### On the bulk modulus and Debye temperature of crystals of space group P3m1 that contain sulfur

Calculations with PET-OMAD-S in UPET 0.3.1 provide the bulk modulus and Debye temperature of the 12 crystals of space group P3m1 that contain sulfur gathered in the table below.

| crystal | bulk modulus (GPa) | elastic Debye temperature (K) |
|---|---|---|
| MgHg3Te2S2 | 47 | 154 |
| CuAsS2 | 90 | 308 |
| Mg3Cd3Se5S | 50 | 198 |
| Hg3Te2S | 44 | 136 |
| MgZnCdS3 | 62 | 278 |
| Sn2PbSe2S | 53 | 209 |
| ZnCd2HgSe2S2 | 58 | 196 |
| Zn3BeSeS3 | 76 | 368 |
| Zn3CdSe2S2 | 64 | 267 |
| Zn3TeS2 | 63 | 292 |
| MgCd2S3 | 58 | 238 |
| Zn2CdHgS4 | 66 | 245 |

The bulk modulus and the Debye temperature tend to go together: where the bulk modulus is higher, the Debye temperature is mostly higher as well. The tendency does not hold everywhere. Compared with MgZnCdS3, Zn2CdHgS4 has the higher bulk modulus (66 GPa against 62 GPa) but a Debye temperature that is lower, 245 K against 278 K. The bulk moduli range from 44 GPa for Hg3Te2S up to 90 GPa for CuAsS2.